Table of Fermi velocity and density of states near the Fermi level for crystals that contain aluminium

The Fermi velocity and density of states near the Fermi level given here for 8 crystals that contain aluminium were calculated, with r2SCAN as the method and GPAW as the code. The crystal structures were relaxed beforehand with PBEsol, a different method from the one used for these values. Keep in mind that the mean atomic mass comes from the formula alone, not from the calculations.

```
crystal   structure  mean Fermi velocity (×10⁵ m/s)  DOS within 0.2 eV of the Fermi level (states/eV per atom)  mean atomic mass (u)
CaLiAlAg      F-43m                            5.08                                                        0.5                 45.47
AlMoN2        P-3m1                            6.75                                                        0.3                 37.74
TiAl         P4/mmm                            4.17                                                        0.8                 37.42
Al2RhRu      P4/mmm                            5.99                                                        0.4                 64.49
ZnAl        WC type                           15.32                                                        0.3                 46.18
Ti2AlCu        P4mm                            2.72                                                        0.7                 46.57
AlPb           C2/m                           11.86                                                        0.4                117.09
TiAlCoRh       P4mm                            2.89                                                        0.6                 59.17
```

The mean density of states near the Fermi level is 0.7 states/eV per atom among the 3 crystals that contain titanium and 0.4 states/eV per atom among all others. As a rule, the density of states near the Fermi level tends to be lower where the Fermi velocity is higher. Against the tendency, the density of states near the Fermi level of TiAl is higher than that of Ti2AlCu (0.8 states/eV per atom against 0.7 states/eV per atom), even though TiAl has the higher Fermi velocity (4.17 ×10⁵ m/s against 2.72 ×10⁵ m/s).